Calculated mean nearest-neighbour distance and density for crystals that contain copper

Using UPET and PET-OMat-S, the mean nearest-neighbour distance and density were calculated for 10 crystals that contain copper. The results are tabulated below. The mean atomic mass column follows from the formula of each crystal and is included for reference.

```json
[
  {"crystal": "TaCo2Cu", "structure": "P3m1", "mean nearest-neighbour distance (Å)": 2.52, "mean atomic mass (u)": 91, "density (g/cm³)": 11.3},
  {"crystal": "CoNiCu4Ag2", "structure": "P4/nmm", "mean nearest-neighbour distance (Å)": 2.62, "mean atomic mass (u)": 73, "density (g/cm³)": 9.3},
  {"crystal": "NiCu3", "structure": "P6_3/mmc", "mean nearest-neighbour distance (Å)": 2.52, "mean atomic mass (u)": 62, "density (g/cm³)": 9.0},
  {"crystal": "ZnCu5", "structure": "P-3m1", "mean nearest-neighbour distance (Å)": 2.56, "mean atomic mass (u)": 64, "density (g/cm³)": 8.7},
  {"crystal": "TiCu2PbO4", "structure": "I-4m2", "mean nearest-neighbour distance (Å)": 2.10, "mean atomic mass (u)": 56, "density (g/cm³)": 7.0},
  {"crystal": "CaCu5", "structure": "P6/mmm", "mean nearest-neighbour distance (Å)": 2.57, "mean atomic mass (u)": 60, "density (g/cm³)": 6.5},
  {"crystal": "TaCuBr2F", "structure": "Pmmm", "mean nearest-neighbour distance (Å)": 2.49, "mean atomic mass (u)": 85, "density (g/cm³)": 6.1},
  {"crystal": "Al5Cu4Ag", "structure": "C2/m", "mean nearest-neighbour distance (Å)": 2.50, "mean atomic mass (u)": 50, "density (g/cm³)": 5.6},
  {"crystal": "LiCuS", "structure": "P4/nmm", "mean nearest-neighbour distance (Å)": 2.41, "mean atomic mass (u)": 34, "density (g/cm³)": 3.9},
  {"crystal": "Al7Cu", "structure": "R-3m", "mean nearest-neighbour distance (Å)": 2.74, "mean atomic mass (u)": 32, "density (g/cm³)": 3.3}
]
```

There is a general tendency for the mean atomic mass to increase along with the density, with some departures from it. A case that does not fit is the comparison of NiCu3 (density 9.0 g/cm³, mean atomic mass 62 u) with TaCuBr2F (density 6.1 g/cm³, mean atomic mass 85 u), where the higher density is accompanied by a lower mean atomic mass. Although the atoms of TaCuBr2F are heavier, TaCuBr2F is the less dense of the two because they take up more room, with a volume per atom of 23.171 Å³ against 11.501 Å³ for NiCu3. Density is the mean atomic mass divided by the volume per atom, so the larger volume accounts for the difference. The densities range from 3.3 g/cm³ for Al7Cu to 11.3 g/cm³ for TaCo2Cu.